# Worked example: volume per atom, effective hole mass and lattice parameter b of crystals of space group P2_1/m that contain sulfur

The table below lists the volume per atom, effective hole mass and lattice parameter b of 6 crystals of space group P2_1/m that contain sulfur. All values were calculated with PBE+D3(BJ) in GPAW.

```
crystal    volume per atom (Å³)  hole mass (mₑ)  b (Å)
SnSeS                      24.0             0.5  3.753
HfSeS                      23.0             0.5  3.664
Mo2SeS3                    17.9             0.8  3.179
W2Se3S                     19.2             0.8  3.246
Mo2Se3S                    19.1             0.9  3.243
Mo2TeSe2S                  20.6             1.1  3.300
```

Without exception, each crystal takes the same place in the order by volume per atom as in the order by lattice parameter b.